The mean nearest-neighbour distance and density shown here were calculated for 7 crystals that contain boron with GPAW at the PBE level.

```
crystal	structure	mean nearest-neighbour distance (Å)	density (g/cm³)
B4AsN3	P-43m	1.70	4.249
Ir2B3C	Pmn2_1	1.84	11.684
Ta2NbB6	R-3m	2.01	10.391
B4SbP3	P-43m	2.03	4.049
NiAuB	Pmn2_1	2.09	12.015
In2BSb2As	Pm	2.45	5.655
GaInBSb3	Cm	2.51	5.679
```

No consistent trend connects the densities to the mean nearest-neighbour distances in this set. GaInBSb3 and B4AsN3 mark the two ends of the range in mean nearest-neighbour distance, with 2.51 Å and 1.70 Å.